Formation energies of crystals of space group Pmm2 that contain silicon

The table lists the formation energies of 9 crystals of space group Pmm2 that contain silicon, as calculated with PBE in VASP. The mean atomic mass is not a result of the calculations but follows directly from the formula. It cannot be concluded from calculations of this kind that all of these crystals can be made. Some exist only on paper.

\begin{tabular}{lrr}
\hline
crystal & formation energy (eV/atom) & mean atomic mass (u) \\
\hline
Zr3Co2Ni2Si5 & -0.5295 & 54.11 \\
Zr3Ti4MoSi8 & -0.4545 & 49.11 \\
ZrTi2MoSi4 & -0.4180 & 49.41 \\
Zr5Ta3Si8 & -0.4166 & 76.48 \\
HfTi4Ta3Si8 & -0.3978 & 71.09 \\
Pd2PtRuSi8 & -0.3183 & 61.14 \\
ZrTa3Si4 & -0.3009 & 93.30 \\
Ta3Mo5Si8 & -0.2602 & 77.95 \\
SiSnPbC & 0.3881 & 91.50 \\
\hline
\end{tabular}

Crystals with a higher mean atomic mass tend to have a higher formation energy as well. Against this trend, the formation energy of Zr5Ta3Si8 (-0.4166 eV/atom) is lower than that of Pd2PtRuSi8 (-0.3183 eV/atom), even though the mean atomic mass of Zr5Ta3Si8 (76.48 u) is higher than that of Pd2PtRuSi8 (61.14 u). The formation energy ranges from -0.5295 eV/atom for Zr3Co2Ni2Si5 to 0.3881 eV/atom for SiSnPbC.